Worked example: elastic constant C12, shear modulus and volume per atom of crystals of space group P-3m1

The following table contains calculated values of elastic constant C12, shear modulus and volume per atom for 17 crystals of space group P-3m1. The calculations were carried out in UPET 0.3.1 with PET-OMAD-S.

| crystal | C12 (GPa) | shear modulus (GPa) | volume per atom (Å³) |
|---|---|---|---|
| CsLi3S2 | 8.6 | 3.8 | 31.2 |
| KInBr2 | 15.3 | 5.7 | 35.0 |
| RbAu3Se2 | 14.0 | 6.5 | 27.9 |
| In2PdSi2 | 47.4 | 14.9 | 20.1 |
| Li13Ge5 | 15.4 | 25.8 | 14.6 |
| Al2InPt | 49.1 | 27.7 | 20.1 |
| CaCd2As2 | 41.6 | 29.6 | 23.5 |
| Si2Sn | 43.2 | 32.8 | 24.1 |
| ZrW2N3 | 249.2 | 90.7 | 10.5 |
| Ag2W3O9 | 150.6 | 94.9 | 12.4 |
| HfNbAlC | 75.7 | 95.4 | 15.3 |
| W5Mo4 | 207.1 | 108.3 | 15.5 |
| ZrTa2N3 | 183.8 | 111.3 | 10.9 |
| TaNb2C3 | 173.0 | 140.6 | 11.0 |
| ZrHf2C3 | 112.4 | 154.2 | 12.4 |
| TaNbC2 | 117.3 | 163.2 | 11.4 |
| Ti2VCN2 | 155.6 | 165.8 | 9.2 |

For ZrW2N3, the elastic constant C12 is highest in the table, at 249.2 GPa. For CsLi3S2, it is lowest, at 8.6 GPa. When the crystals are compared in pairs, the one with the higher elastic constant C12 usually has the smaller volume per atom.

The trend does not hold everywhere. Compared with TaNbC2, W5Mo4 has a higher elastic constant C12 (207.1 GPa against 117.3 GPa), but its volume per atom is larger (15.5 Å³ against 11.4 Å³). The elastic constant C12 of KInBr2 (15.3 GPa) is close to that of Li13Ge5 (15.4 GPa). Their volume per atom, however, differs clearly, with 35.0 Å³ for KInBr2 against 14.6 Å³ for Li13Ge5.